# Calculated Young's modulus and bulk modulus of crystals that contain aluminium

For 10 crystals that contain aluminium, Young's modulus and bulk modulus were computed. The method was PBEsol, and the program was the unnamed code. The table shows the results.

| crystal | Young's modulus (GPa) | bulk modulus (GPa) |
|---|---|---|
| MnAlCdAgO4 (I-4) | 43.17 | 120.5 |
| SrAl2Ag (P4/mmm) | 71.21 | 54.9 |
| Al4SbAs3 (Cm) | 89.00 | 66.3 |
| AlGa3As2P2 (Pm) | 115.98 | 77.6 |
| Sc2AlRu (P4/mmm) | 157.66 | 118.2 |
| TiAl3 (Pmm2) | 165.82 | 104.4 |
| AlIn2N3 (P6_3mc) | 170.67 | 152.3 |
| AlInO3 (R3) | 219.43 | 163.1 |
| Al4CoNi2Ir (Pmmm) | 231.11 | 194.6 |
| MgAl3B8 (Pmmm) | 267.11 | 186.0 |

MgAl3B8 has the highest Young's modulus in the table, 267.11 GPa. The lowest Young's modulus belongs to MnAlCdAgO4, with 43.17 GPa. Sorted by Young's modulus, the crystals show a mostly rising bulk modulus. A crystal with a higher Young's modulus usually has a higher bulk modulus. AlGa3As2P2 does not follow this. Its Young's modulus is higher than that of MnAlCdAgO4, 115.98 GPa against 43.17 GPa. Yet its bulk modulus is lower: 77.6 GPa against 120.5 GPa.